## Density of states near the Fermi level and net spin moment per atom across films that contain nickel

The table lists density of states near the Fermi level and net spin moment per atom for 11 films that contain nickel, all computed with RPBE in SIESTA 5.4.2. Relaxation was done separately, with PBEsol.

```
crystal        crystal structure                    film  DOS within 0.2 eV of the Fermi level (states/eV per atom)  net moment per atom (μB)
MnInNi2(110)             Heusler                   4.2 Å                                                       0.66                     1.141
FeNiB2(010)                 Amm2                   4.3 Å                                                       0.72                     0.424
GaNi3(111)                     –  8 Å, Ga at the surface                                                       0.95                     0.213
AlGaNi6(111)                   –  8 Å, Al at the surface                                                       0.96                     0.209
GaNi6Si(111)                   –  8 Å, Si at the surface                                                       1.00                     0.165
GaNi6Ge(111)                   –  8 Å, Ge at the surface                                                       1.00                     0.181
CoNiCu(11-20)               P3m1                   3.7 Å                                                       1.23                     0.847
FeNi(11-20)              WC type                   3.7 Å                                                       1.24                     1.849
CoNiPd(11-20)               P3m1                   3.9 Å                                                       1.36                     1.034
CoNiRu(100)               P2_1/m                   8.7 Å                                                       1.54                     0.812
Ni4Pt(100)                  C2/m                  10.8 Å                                                       1.60                     0.631
```

- The net spin moment per atom ranges from 0.165 μB for GaNi6Si(111) to 1.849 μB for FeNi(11-20).
- Sorting by the density of states near the Fermi level does not sort the net spin moment per atom in any clear way.
- Similar density of states near the Fermi level does not mean similar net spin moment per atom: CoNiCu(11-20) and FeNi(11-20) have 1.23 states/eV per atom and 1.24 states/eV per atom, but 0.847 μB and 1.849 μB.
- Split the table: the 4 crystals that contain gallium average 0.192 μB in net spin moment per atom, the others 0.963 μB.